Here are 19 crystals of four elements. The columns show minimum direct gap and effective electron mass. These are calculated values. The method is LDA, and the program is VASP. The mean atomic mass is known from the formula alone. The calculations do not produce it.

```
crystal	minimum direct gap (eV)	electron mass (mₑ)	mean atomic mass (u)
YAlGa2As4 (Pm)	0.7	0.08	69.4
Zn3BeCd4Te8 (Pm)	1.0	0.09	104.7
Mg3Zn5Te6Se2 (R3m)	0.8	0.16	82.7
YBiTeO2 (I4mm)	1.5	0.19	91.5
CaZnSeS (P3m1)	1.8	0.19	54.1
RbPbI2Br (Pmmm)	1.9	0.23	125.3
CaSn2PbO6 (P4/mmm)	2.9	0.27	58.1
HfGeSn2O8 (Cmm2)	2.0	0.29	51.4
YSc3In2N6 (C2/m)	0.6	0.29	44.8
ZnIn2SiO6 (I4/m)	1.1	0.30	41.9
AlB2PN2 (I-4m2)	1.1	0.33	17.9
BaSr2Zn3O6 (C2)	2.3	0.37	50.4
HfSiGe2O8 (C2/m)	2.5	0.39	40.0
KTlTeCl6 (P4_2/mmc)	2.4	0.42	64.9
YScAl2O6 (P-3m1)	4.4	0.44	28.4
Mg2HfGeO6 (R3)	4.2	0.49	39.6
SrCaHf2O6 (Imm2)	4.1	0.64	58.1
ZrTi2Pb3O9 (Cmmm)	2.0	0.66	63.5
Ti2SnPb3O9 (Cmmm)	2.3	1.16	65.3
```

The top value of the minimum direct gap belongs to YScAl2O6: 4.4 eV. The bottom value belongs to YSc3In2N6: 0.6 eV. A larger minimum direct gap mostly goes with a larger effective electron mass. The link is not strict. An exception is CaSn2PbO6 compared with ZrTi2Pb3O9. Its minimum direct gap is larger: 2.9 eV versus 2.0 eV. Its effective electron mass is smaller: 0.27 mₑ versus 0.66 mₑ. 4 of the crystals contain hafnium. Their mean minimum direct gap is 3.2 eV. For the others it is 1.8 eV.

Keep one limit in mind. The calculations do not show which crystals can be made. Some exist only in theory.